## Computed maximum atomic spin moment and maximum gap near the Fermi level of point defects in crystals that contain nitrogen

The table lists maximum atomic spin moment and maximum gap near the Fermi level for 7 point defects in crystals that contain nitrogen. All values were calculated with LDA in CP2K 2026.2. The crystal structures were relaxed beforehand with PBEsol.

| crystal | crystal structure | defect | max. spin moment of an atom (μB) | max. gap near the Fermi level (eV) |
|---|---|---|---|---|
| Ga3InN4 | P3m1 | Fe-doped, cell of 32 atoms | 3.886 | 0.335 |
| Ge3N4 | P6_3/m | C-doped, cell of 28 atoms | 0.783 | 1.407 |
| BN | – | Ge-doped, sheet, cell of 32 atoms | 0.750 | 2.604 |
| Si3N4 | I-43d | C-doped, cell of 28 atoms | 0.662 | 2.438 |
| NaScNCl | R3m | Sc-on-Na antisite, cell of 52 atoms | 0.629 | 2.953 |
| YScGa4N6 | Cm | 12.5% Zn | 0.260 | 2.399 |
| SiGeN2O | P2_1 | Ga-doped, cell of 30 atoms | 0.217 | 3.598 |

Where the maximum atomic spin moment is larger, the maximum gap near the Fermi level is usually smaller. Ge-doped BN and YScGa4N6 with 12.5% Zn go against the tendency. The maximum atomic spin moment is larger for Ge-doped BN, at 0.750 μB against 0.260 μB. Its maximum gap near the Fermi level is still larger, at 2.604 eV against 2.399 eV. Of all entries, Ga-doped SiGeN2O has the largest maximum gap near the Fermi level (3.598 eV). Fe-doped Ga3InN4 has the smallest (0.335 eV).